# Crystals of space group P6/mmm and their calculated elastic constant C33 and mean nearest-neighbour distance

Each of the 7 crystals of space group P6/mmm in the table was calculated with CHGNet 0.3.0 in the chgnet package, and the rows give the resulting elastic constant C33 and mean nearest-neighbour distance.

| crystal | C33 (GPa) | mean nearest-neighbour distance (Å) |
|---|---|---|
| NbB2 | 290 | 2.015 |
| CaNi5 | 256 | 2.490 |
| CrB2 | 182 | 1.902 |
| CaPd5 | 170 | 2.767 |
| CaCu5 | 140 | 2.570 |
| Zr | 121 | 2.991 |
| CaZn5 | 105 | 2.711 |

As a rule, where the mean nearest-neighbour distance is larger, the elastic constant C33 is lower. The tendency does not hold for NbB2 compared with CrB2. With 2.015 Å its mean nearest-neighbour distance is larger than the 1.902 Å of CrB2, while its elastic constant C33 of 290 GPa is higher than 182 GPa. No crystal here exceeds Zr in mean nearest-neighbour distance, which reaches 2.991 Å, and none falls below CrB2, which comes to 1.902 Å.